**Density, minimum direct gap and volume per atom of crystals that contain phosphorus, as calculated**

What you see in the table are the density, minimum direct gap and volume per atom of 8 crystals that contain phosphorus, calculated with PBEsol+D3 using SIESTA 5.4.2. The column with the mean atomic mass needs no calculation at all. You can read it off the formula.

| crystal | structure | density (g/cm³) | minimum direct gap (eV) | mean atomic mass (u) | volume per atom (Å³) |
|---|---|---|---|---|---|
| CdP2 | Pna2_1 | 4.36 | 1.795 | 58.1 | 22.2 |
| Ga3AsP2 | Imm2 | 4.57 | 1.462 | 57.7 | 21.0 |
| Ga3AsP2 | I-4m2 | 4.56 | 1.387 | 57.7 | 21.0 |
| AlGa3As2P2 | Amm2 | 4.33 | 1.310 | 56.0 | 21.5 |
| Ga3As2P | I-4m2 | 4.93 | 0.963 | 65.0 | 21.9 |
| Ga4InAs4P | Cm | 5.18 | 0.479 | 72.4 | 23.2 |
| Ga6SbAs2P3 | Cm | 4.87 | 0.463 | 65.2 | 22.2 |
| In5As2P3 | R3m | 5.12 | 0.179 | 81.7 | 26.5 |

If you sort by volume per atom, the mean atomic mass tends to climb along with it. It is a tendency, not a strict rule. One pair that breaks the pattern is AlGa3As2P2 and Ga3AsP2 (Imm2). The volume per atom of AlGa3As2P2 is 21.5 Å³ and that of Ga3AsP2 (Imm2) is 21.0 Å³, yet the mean atomic mass of AlGa3As2P2, 56.0 u, is lower than the 57.7 u of Ga3AsP2 (Imm2).